For 18 crystals that contain tin, the effective electron mass, volume per atom and density were calculated with r2SCAN using VASP, and the results are collected in the table below. Note the mean atomic mass column: it comes straight from the formula rather than from the calculations.

| crystal | electron mass (mₑ) | volume per atom (Å³) | mean atomic mass (u) | density (g/cm³) |
|---|---|---|---|---|
| Cs4Sn3PbBr12 (Im-3m) | 0.159 | 40.15 | 102.69 | 4.25 |
| Zn2Cd2SnTe5 (Cc) | 0.289 | 33.54 | 111.23 | 5.51 |
| Sn2Pb3Se3S2 (Cm) | 0.143 | 27.94 | 116.01 | 6.89 |
| MgAg2SnSe4 (I-42m) | 0.096 | 27.37 | 84.33 | 5.12 |
| WSiSn2O8 (R3m) | 0.705 | 26.51 | 48.11 | 3.01 |
| Cd2SnPb2Se5 (R3m) | 0.175 | 26.33 | 115.28 | 7.27 |
| HfSnS4 (I2_12_12_1) | 0.340 | 24.53 | 70.91 | 4.80 |
| Si14GeSn (P-42m) | 0.269 | 21.07 | 36.53 | 2.88 |
| Sc2Sn2O7 (C2/m) | 0.488 | 14.48 | 39.94 | 4.58 |
| Sr2HfSnO6 (C2/m) | 0.399 | 13.46 | 56.84 | 7.02 |
| ZrSiSn2O6 (Amm2) | 0.344 | 13.36 | 45.27 | 5.63 |
| NaLaSn2O6 (Imm2) | 0.401 | 12.87 | 49.53 | 6.39 |
| SiSn3O8 (C2) | 0.310 | 12.79 | 42.68 | 5.54 |
| Si3GeSnC5 (C222_1) | 0.359 | 11.67 | 33.56 | 4.78 |
| Si4GeSnN8 (Pm) | 0.447 | 11.65 | 29.70 | 4.23 |
| Hf2GeSnO8 (Pmmm) | 0.394 | 11.59 | 56.36 | 8.07 |
| SiSn3O8 (P2/m) | 0.253 | 11.01 | 42.68 | 6.44 |
| SnSiO4 (Pnc2) | 0.301 | 9.81 | 35.13 | 5.94 |

At the top of the range for volume per atom is Cs4Sn3PbBr12, with 40.15 Å³. At the bottom is SnSiO4, with 9.81 Å³. As the mean atomic mass becomes higher, the volume per atom mostly becomes larger too, with some exceptions. Hf2GeSnO8 and Si14GeSn go against this tendency. The mean atomic mass is higher for Hf2GeSnO8 (56.36 u) than for Si14GeSn (36.53 u), whereas the volume per atom of Hf2GeSnO8, 11.59 Å³, is smaller than that of Si14GeSn, 21.07 Å³. The 3 crystals that contain lead have a mean volume per atom of 31.47 Å³, compared with 17.05 Å³ for the others.